The 7 crystals that contain gallium in this table are compared by minimum direct gap and minimum optical phonon frequency. The calculations used PBEsol+D3(BJ) and were run in GPAW 26.7.0.

```
crystal,structure,minimum direct gap (eV),min. optical phonon at Γ (cm⁻¹)
GaAl3N4,P-43m,3.35,241.89
GaAl3N4,P-4m2,3.30,180.45
Al2GaP3,P3m1,2.16,76.75
GaBSbP,P3m1,0.90,69.98
GaAs,wurtzite,0.60,50.01
GaSb,wurtzite,0.17,32.01
GaS,P6_3/mmc,1.65,28.43
```

- Of the crystals listed, GaAl3N4 (P-43m) has the highest minimum optical phonon frequency, 241.89 cm⁻¹, and GaS has the lowest, 28.43 cm⁻¹.
- With some exceptions, the crystals with larger minimum direct gaps are also those with higher minimum optical phonon frequencies.
- The tendency does not hold for GaS and GaAs. The minimum direct gap of GaS, 1.65 eV, is larger than that of GaAs, 0.60 eV, but its minimum optical phonon frequency, 28.43 cm⁻¹, is lower than the 50.01 cm⁻¹ of GaAs.
- Among the 3 crystals that contain aluminium, the minimum optical phonon frequency averages 166.36 cm⁻¹, and among the others it averages 45.11 cm⁻¹.